Here we list band gaps for 10 crystals that contain nitrogen. The calculations used G0W0@LDA and were run in ABINIT. Structure relaxation was done with PBEsol prior to the calculations listed here. Note on mean atomic mass: it is derived from the formula alone.

| crystal | band gap (eV) | mean atomic mass (u) |
|---|---|---|
| BN (wurtzite) | 7.061 | 12.41 |
| GaN (wurtzite) | 3.237 | 41.87 |
| MgBe2N2 (P-3m1) | 5.920 | 14.07 |
| AlN (wurtzite) | 5.851 | 20.49 |
| CaBe2N2 (P-3m1) | 3.567 | 17.22 |
| Ca3SbN (Pm-3m) | 0.910 | 51.20 |
| YN (P6_3/mmc) | 1.665 | 51.46 |
| Au4BrN (P-43m) | 1.879 | 146.97 |
| TiNF (half-Heusler) | 2.663 | 26.96 |
| RbTiCuN2 (P-4m2) | 1.362 | 44.98 |

- The band gap is largest for BN and smallest for Ca3SbN. The values are 7.061 eV and 0.910 eV.
- As a rule of thumb, a higher mean atomic mass comes with a smaller band gap in this table. Some crystals do not follow it.
- The trend does not hold for Au4BrN and Ca3SbN. Mean atomic mass: 146.97 u for Au4BrN, 51.20 u for Ca3SbN. Band gap: 1.879 eV for Au4BrN, 0.910 eV for Ca3SbN. So Au4BrN has the higher mean atomic mass, but its band gap is larger.